**Densities of states near the Fermi level of crystals of space group P-3m1**

The values of densities of states near the Fermi level in this table are calculated, not measured. They come from PBE runs in FLEUR MaX-R8.1 for 13 crystals of space group P-3m1. Structures were relaxed beforehand with PBEsol. Mean atomic masses are taken from the formulas.

```
crystal    mean atomic mass (u)  DOS within 0.2 eV of the Fermi level (states/eV per atom)
TaW2                      182.9                                                       0.43
In3Pt2                    146.9                                                       0.22
Au3Sn2Sb4                 146.2                                                       0.39
In3Pd2                    111.5                                                       0.28
CaZn2Sb2                   82.9                                                       0.04
Hf2NbN3                    82.0                                                       0.32
TaNbN2                     75.5                                                       0.20
Al3Pd2                     58.8                                                       0.23
TaV2N3                     54.1                                                       0.71
HfTi2N3                    52.7                                                       0.35
TiAlMoC                    45.7                                                       0.30
Al3Cu2                     41.6                                                       0.25
Si2C                       22.7                                                       0.22
```

Knowing the density of states near the Fermi level of a crystal in this table says little about its mean atomic mass. Of all entries, TaV2N3 shows the highest density of states near the Fermi level (0.71 states/eV per atom). The lowest density of states near the Fermi level belongs to CaZn2Sb2 (0.04 states/eV per atom).